For 11 crystals that contain phosphorus, the table gives the volume per atom and effective electron mass, all calculated in GPAW at the PW91 level.

```
crystal            volume per atom (Å³)  electron mass (mₑ)
InP (zinc blende)                26.237                0.04
Al2Ga4As5P (Cm)                  23.290                0.06
ScGaAsP (P3m1)                   25.172                0.09
Mg6As3P (R-3m)                   23.370                0.10
AlIn2P3 (I-4m2)                  24.309                0.10
NiP2 (C2/c)                      14.980                0.17
AlGa3P4 (Amm2)                   21.143                0.23
Mg3AsP (Cmme)                    22.816                0.30
Mg6AsP3 (R-3m)                   22.286                0.30
Al2AsP (R3m)                     22.135                0.33
GaBP2 (P-4m2)                    16.126                0.35
```

The effective electron mass and the volume per atom mostly move in opposite directions, so a larger effective electron mass usually means a smaller volume per atom. Al2AsP doesn't follow this tendency: its effective electron mass is larger than that of NiP2 (0.33 mₑ against 0.17 mₑ), yet its volume per atom is larger (22.135 Å³ against 14.980 Å³). InP comes out on top for volume per atom with 26.237 Å³, while NiP2 sits at the bottom with 14.980 Å³.